Calculated values of gap between filled and empty levels and maximum atomic spin moment for 10 point defects in crystals that contain zirconium are collected in the table. All calculations used PBE and were run in SIESTA 5.4.2. Geometries come from a separate, earlier relaxation with PBEsol.

```
crystal    crystal structure                      defect  gap between filled and empty levels (eV)  max. spin moment of an atom (μB)
Li4ZrO4                 Cmcm                     6.25% N                                     0.896                             0.713
ZrO2                    Pnma                     6.25% N                                     0.827                             0.658
ZrHfSi2O8              I-4m2  Bi-doped, cell of 36 atoms                                     0.560                             0.271
Zr3HfO8                P-4m2                     12.5% N                                     0.109                             0.671
Zr2HfGeO8                 Pm  Ga-doped, cell of 24 atoms                                     0.052                             0.307
ZrHfO4                  Pban  Ta-doped, cell of 24 atoms                                     0.000                             0.683
BaZrP2O8               P-3m1  Si-doped, cell of 36 atoms                                     0.000                             0.398
Ba2ZrHfO6             P4/mmm                     16.7% N                                     0.000                             0.791
Ba2ZrTiO6               P4mm  As-doped, cell of 40 atoms                                     0.000                             0.621
ZrHfGe2O8                I-4  Ga-doped, cell of 24 atoms                                     0.000                             0.117
```

ZrO2 with 6.25% N and Zr3HfO8 with 12.5% N have nearly the same maximum atomic spin moment, 0.658 μB and 0.671 μB, but clearly different values of gap between filled and empty levels, 0.827 eV and 0.109 eV. The maximum atomic spin moment and the gap between filled and empty levels show no clear relation in this table. Splitting the table into the 3 crystals that contain barium and the rest gives a mean gap between filled and empty levels of 0.000 eV for the first group and 0.349 eV for the second.